Band gaps of crystals of space group P-4m2 that contain tellurium

For 13 crystals of space group P-4m2 that contain tellurium, the band gaps were calculated with PBE using GPAW 26.7.0, and the results are given below. All calculations use crystal structures relaxed previously with PBEsol. The mean atomic mass is not a calculated result but follows from the formula.

```
crystal     mean atomic mass (u)  band gap (eV)
ZrSnTe4                   120.06          0.000
MgNiTe2                    84.55          0.000
MgFeTe2                    83.84          0.000
MgCoTe2                    84.61          0.000
Mn2TeSe                    79.11          0.000
Hg2TeSe                   151.94          0.000
Pb2TeSe                   155.24          0.235
Cd2TeSe                   107.85          0.516
Cd2TeS                     96.12          0.570
MgMnTe2                    83.61          0.648
Zn2BeHgTe4                106.35          0.999
Zn2TeS                     72.60          1.041
MgMn3Te4                   87.44          1.232
```

Although their mean atomic masses are close (84.61 u for MgCoTe2, 83.61 u for MgMnTe2), the band gap of MgCoTe2 is 0.000 eV and that of MgMnTe2 is 0.648 eV. No clear connection between the mean atomic mass and the band gap appears in these data.